**Values of density of states near the Fermi level and defect formation energy for hydrogen interstitials in crystals that contain nitrogen**

This table contains calculated density of states near the Fermi level and defect formation energy for 10 hydrogen interstitials in crystals that contain nitrogen. Method: r2SCAN. Code: VASP 6.6.1.

\begin{tabular}{lrrrr}
\hline
crystal & crystal structure & defect & DOS within 0.4 eV of the Fermi level (states/eV per atom) & defect formation energy (eV) \\
\hline
Zr3Hf2N5 & C2/m & H interstitial, cell of 31 atoms & 0.30 & 1.3 \\
Zr2Hf2TiN5 & R3m & H interstitial, cell of 41 atoms & 0.31 & 1.4 \\
HfTi4N5 & R-3m & H interstitial, cell of 41 atoms & 0.37 & 2.0 \\
Zr2HfCN2 & P3m1 & H interstitial, cell of 25 atoms & 0.28 & 1.5 \\
Zr7HfN8 & C2/m & H interstitial, cell of 33 atoms & 0.31 & 1.3 \\
TiMo7N8 & P3m1 & H interstitial, cell of 33 atoms & 0.40 & 1.9 \\
Nb2W2CN3 & Pm & H interstitial, cell of 25 atoms & 0.27 & 1.4 \\
WN & wurtzite & H interstitial, cell of 37 atoms & 0.58 & -0.1 \\
Hf2AlN & P6\_3/mmc & H interstitial, cell of 33 atoms & 0.32 & -0.1 \\
Zr5C3N2 & R-3m & H interstitial, cell of 41 atoms & 0.22 & 1.1 \\
\hline
\end{tabular}

No clear relation between defect formation energy and density of states near the Fermi level appears in this table. For the 3 members that contain titanium, the mean defect formation energy is 1.8 eV. For all other members it is 0.9 eV. The defect energies given are for neutral defects, with atoms exchanged with the pure elements.